For 15 crystals of space group R3m that contain arsenic, we calculated band gaps with r2SCAN in VASP. The results are in the table. The structures were relaxed beforehand with PBE. The mean atomic mass was not computed. It is taken from each formula.

```
crystal      band gap (eV)  mean atomic mass (u)
AlGa4As5             0.815                    68
Mg2AsI               1.192                    63
InBAsN               0.000                    54
Mg2AsCl              0.322                    40
Al3GaSbAs3           0.946                    62
GaIn3As4             0.000                    89
Mg2AsF               1.605                    36
Mg2AsBr              0.532                    51
Ga2SbAs              0.000                    84
Al4InAs2P3           1.649                    47
Al4GaAs5             1.567                    55
Al3In2As3P2          1.251                    60
Ga3InSb3As           0.000                    96
GaInSbAs             0.000                    95
HgPtAs2              0.000                   136
```

The band gap follows no single direction down the group. The values are Mg2AsF 1.605 eV, Mg2AsCl 0.322 eV, Mg2AsBr 0.532 eV, Mg2AsI 1.192 eV. A larger band gap tends to go with a lower mean atomic mass.

AlGa4As5 and InBAsN break the trend. With 0.815 eV, the band gap of AlGa4As5 is larger than the 0.000 eV of InBAsN. The mean atomic mass of AlGa4As5 is higher, though: 68 u against 54 u. For the 5 crystals that contain aluminium, the band gap averages 1.246 eV. The remaining crystals average 0.365 eV.